### Table of distance to the site's neighbours and change in volume per atom for point defects in crystals that contain selenium

Listed are 9 point defects in crystals that contain selenium and their distance to the site's neighbours and change in volume per atom. The calculations used PBEsol and were carried out in VASP 6.6.1.

```
crystal,crystal structure,defect,mean distance to neighbours (Å),change in volume (%)
GeSn2Te2Se,P3m1,25% In,3.1016,-1.832
NaBiSeS,R3m,"Sr-doped, cell of 28 atoms",2.9999,2.405
Pb3Se2S,I4/mmm,"P-doped, cell of 30 atoms",2.8912,-1.456
PdTeSe,P3m1,25% I,2.6992,1.578
MgCd4Se4S,Imm2,25% As,2.6309,-0.639
Al2Se3,Cc,16.7% Sb,2.5910,2.055
Cd4Se3S,Pm,16.7% As,2.5860,-0.402
Mg6SeSO4,P-3m1,"P-doped, cell of 48 atoms",2.4630,0.076
Cu3SbSe4,I-42m,"Mo-doped, cell of 32 atoms",2.3794,-1.700
```

The distance to the site's neighbours and the change in volume per atom show no clear relation in this table.